# Calculated formation energy and lattice parameter a of crystals of space group Pmmm that contain sulfur

The formation energy and lattice parameter a in this table rest on calculations with PBEsol in CP2K and cover 10 crystals of space group Pmmm that contain sulfur.

| crystal | formation energy (eV/atom) | a (Å) |
|---|---|---|
| PtGe3S4 | -0.259 | 3.7266 |
| Pd3PbS4 | -0.303 | 3.4668 |
| Pt3PbS4 | -0.322 | 3.4587 |
| Ni3PbS4 | -0.327 | 3.2989 |
| Ge3SnS4 | -0.372 | 3.8876 |
| Pb6Te3SeS2 | -0.406 | 4.4397 |
| MnGe3S4 | -0.423 | 3.7591 |
| Pb4Te2SeS | -0.480 | 4.4779 |
| Pb4TeSeS2 | -0.524 | 4.3778 |
| Pb4SeS3 | -0.604 | 4.2718 |

The formation energy and the lattice parameter a mostly run in opposite directions: a higher formation energy usually comes with a smaller lattice parameter a. PtGe3S4 runs against this trend. Its formation energy is higher than that of Ni3PbS4 (-0.259 eV/atom against -0.327 eV/atom), yet its lattice parameter a is larger (3.7266 Å against 3.2989 Å).

The lattice parameter a ranges from 3.2989 Å for Ni3PbS4 to 4.4779 Å for Pb4Te2SeS. In the series Ni3PbS4 3.2989 Å, Pd3PbS4 3.4668 Å, Pt3PbS4 3.4587 Å, one element moves down its group of the periodic table, but the lattice parameter a does not change in one direction throughout.